**Crystals of space group R3m: effective hole mass and effective electron mass**

This page collects calculated effective hole mass and effective electron mass for 19 crystals of space group R3m. The calculations were carried out in VASP at the PBEsol level.

| crystal | hole mass (mₑ) | electron mass (mₑ) |
|---|---|---|
| LaN3O6 | 2.737 | 3.081 |
| ScBN2 | 2.605 | 1.267 |
| BaCaBr2F2 | 1.808 | 0.428 |
| Rb4ZnAsP | 1.733 | 0.246 |
| NaAsCO | 1.433 | 0.643 |
| Sc2O3 | 0.953 | 0.869 |
| Al2O3 | 0.766 | 0.357 |
| LiGaS2 | 0.740 | 0.192 |
| TiSnPb2O6 | 0.733 | 0.850 |
| Mg2Zn2CdS5 | 0.564 | 0.180 |
| Al2GaInN4 | 0.537 | 0.183 |
| CdSnTe2 | 0.358 | 0.434 |
| AlB4As4N | 0.316 | 0.412 |
| LiBiTe2 | 0.285 | 0.324 |
| AlIn3P4 | 0.186 | 0.085 |
| Si7Ge3 | 0.155 | 0.265 |
| AlInAsP | 0.153 | 0.079 |
| Al2Ga5As6P | 0.126 | 0.053 |
| AlIn6As2P5 | 0.105 | 0.039 |

Crystals with a larger effective electron mass tend to have a larger effective hole mass as well. CdSnTe2 and Rb4ZnAsP go against this. Although the effective electron mass of CdSnTe2 (0.434 mₑ) is larger than that of Rb4ZnAsP (0.246 mₑ), a smaller effective hole mass is obtained for CdSnTe2: 0.358 mₑ against 1.733 mₑ. A mean effective hole mass of 1.549 mₑ is found for the 4 crystals that contain nitrogen, compared with 0.673 mₑ for the rest. Although the effective electron mass is nearly the same for BaCaBr2F2 (0.428 mₑ) and CdSnTe2 (0.434 mₑ), their effective hole mass is not: 1.808 mₑ for BaCaBr2F2, 0.358 mₑ for CdSnTe2. For LaN3O6, an effective hole mass of 2.737 mₑ is calculated, which is the largest in the table. The smallest effective hole mass is that of AlIn6As2P5, 0.105 mₑ.